## Outward shift of the neighbours, defect formation energy and density of states near the Fermi level across tin vacancies

This brief covers 13 tin vacancies. For each, it gives outward shift of the neighbours, defect formation energy and density of states near the Fermi level. The values come from PBEsol calculations run in the unnamed plane-wave code.

<table>
<tr><th>crystal</th><th>crystal structure</th><th>defect</th><th>mean outward shift of neighbours (Å)</th><th>defect formation energy (eV)</th><th>DOS within 0.4 eV of the Fermi level (states/eV per atom)</th></tr>
<tr><td>Ge3Sn</td><td>P3m1</td><td>Sn vacancy, cell of 35 atoms</td><td>-0.59</td><td>1.94</td><td>0.213</td></tr>
<tr><td>GeSn</td><td>wurtzite</td><td>Sn vacancy, cell of 35 atoms</td><td>-0.58</td><td>2.35</td><td>0.246</td></tr>
<tr><td>SiGe2Sn</td><td>Pmn2_1</td><td>Sn vacancy, cell of 31 atoms</td><td>-0.45</td><td>2.37</td><td>0.246</td></tr>
<tr><td>SiGe3Sn2</td><td>P3m1</td><td>Sn vacancy (site 2 of 2), cell of 23 atoms</td><td>-0.41</td><td>2.17</td><td>0.291</td></tr>
<tr><td>NaSn2</td><td>C2/m</td><td>Sn vacancy (site 5 of 5), cell of 23 atoms</td><td>-0.23</td><td>0.95</td><td>0.294</td></tr>
<tr><td>Zr3Sn</td><td>Fm-3m</td><td>Sn vacancy, cell of 31 atoms</td><td>-0.19</td><td>2.63</td><td>1.296</td></tr>
<tr><td>Mg3Sn</td><td>P6_3/mmc</td><td>Sn vacancy, cell of 23 atoms</td><td>-0.03</td><td>1.58</td><td>0.429</td></tr>
<tr><td>Pd5GeSn</td><td>P4/mmm</td><td>Sn vacancy, cell of 27 atoms</td><td>-0.03</td><td>3.88</td><td>0.450</td></tr>
<tr><td>Li3Ag3Sn2</td><td>Pmm2</td><td>Sn vacancy (site 1 of 2), −1% biaxial strain in the (001) plane, cell of 31 atoms</td><td>-0.02</td><td>1.51</td><td>0.287</td></tr>
<tr><td>CuAu5Sn6</td><td>R-3</td><td>Sn vacancy, cell of 23 atoms</td><td>0.00</td><td>1.49</td><td>0.368</td></tr>
<tr><td>Ti2SnC</td><td>P6_3/mmc</td><td>Sn vacancy, +1.6% biaxial strain in the (0001) plane, cell of 31 atoms</td><td>0.00</td><td>2.15</td><td>0.542</td></tr>
<tr><td>Pt3Sn4</td><td>R-3m</td><td>Sn vacancy (6-fold site), cell of 27 atoms</td><td>0.09</td><td>2.58</td><td>0.364</td></tr>
<tr><td>BaCdSnH2</td><td>P3m1</td><td>Sn vacancy, cell of 39 atoms</td><td>0.66</td><td>2.28</td><td>0.103</td></tr>
</table>

The defect formation energy spans from 0.95 eV for the Sn vacancy in NaSn2 to 3.88 eV for the Sn vacancy in Pd5GeSn. No clear trend links the defect formation energy to the density of states near the Fermi level here. Compare the Sn vacancy in Zr3Sn and the Sn vacancy in Pt3Sn4. Their defect formation energies are 2.63 eV and 2.58 eV, nearly equal. Their densities of states near the Fermi level are 1.296 states/eV per atom and 0.364 states/eV per atom, clearly apart.

The defect energies are for neutral defects. Atoms are exchanged with the pure elements.